The table below lists the density of states near the Fermi level and work function of 9 films with (11-20) faces, calculated with LDA in SIESTA 5.4.2. The crystal structures used here had been relaxed beforehand with PBE.

| crystal | crystal structure | film | DOS within 0.2 eV of the Fermi level (states/eV per atom) | work function (eV) |
|---|---|---|---|---|
| TaNbC(11-20) | P3m1 | 7.8 Å | 0.63 | 3.3 |
| TiMoN2(11-20) | P-6m2 | 4.3 Å | 0.70 | 3.9 |
| NbSiC2(11-20) | P6_3mc | 8.0 Å | 0.43 | 3.9 |
| AlCu(11-20) | R-3m | 8.3 Å | 0.43 | 4.5 |
| FePd(11-20) | R-3m | 6.8 Å | 1.05 | 4.5 |
| CuAuSn2(11-20) | P-3m1 | 8.6 Å | 0.44 | 4.6 |
| AuGe2SbTe5(11-20) | P3m1 | 8.5 Å | 0.43 | 4.8 |
| Si2Ge5C3(11-20) | R3m | 3.5 Å | 0.38 | 4.9 |
| CoNiSi2As2(11-20) | R3m | 4.1 Å | 0.40 | 4.9 |

Where the density of states near the Fermi level is higher, the work function is usually smaller. The trend has exceptions. FePd(11-20) has a higher density of states near the Fermi level than TaNbC(11-20) (1.05 states/eV per atom against 0.63 states/eV per atom), yet its work function, 4.5 eV, is larger than that of TaNbC(11-20), 3.3 eV. If we split the table into crystals that contain carbon and those that do not, the 3 in the first group have a mean work function of 4.0 eV and the rest a mean of 4.5 eV.